Calculations with PBEsol, performed in VASP 6.6.1, provide the gap between filled and empty levels and maximum shift of a host atom of the 11 selenium interstitials shown below.

```
crystal      crystal structure                             defect  gap between filled and empty levels (eV)  max. shift of a host atom (Å)
BeSe               zinc blende  Se interstitial, cell of 33 atoms                                      1.57                           1.13
Zn3SeS2                   P3m1  Se interstitial, cell of 25 atoms                                      1.00                           1.45
Zn2Cd2SeS3                  Pm  Se interstitial, cell of 33 atoms                                      0.96                           1.11
MgSc2Se4                spinel  Se interstitial, cell of 29 atoms                                      0.82                           1.27
Zn6TeSeS4                 P3m1  Se interstitial, cell of 37 atoms                                      0.80                           1.51
GaCu2BSe4                  I-4  Se interstitial, cell of 33 atoms                                      0.72                           0.91
VCu3Se4                  P-43m  Se interstitial, cell of 33 atoms                                      0.50                           1.11
Sn3SeS2                  P-3m1  Se interstitial, cell of 25 atoms                                      0.00                           0.60
Cd3Hg3TeSe5               P3m1  Se interstitial, cell of 37 atoms                                      0.00                           1.01
MnSe                 rock salt  Se interstitial, cell of 29 atoms                                      0.00                           1.59
Sn2TeSe                   R-3m  Se interstitial, cell of 29 atoms                                      0.00                           1.17
```

The gap between filled and empty levels of the Se interstitial in BeSe is 1.57 eV, that of the Se interstitial in VCu3Se4 is 0.50 eV, even though their maximum shift of a host atom is nearly identical (1.13 Å and 1.11 Å). The maximum shift of a host atom and the gap between filled and empty levels of these crystals show no evident connection. A mean gap between filled and empty levels of 0.92 eV is found for the 3 crystals that contain zinc, against 0.45 eV for all others in the table.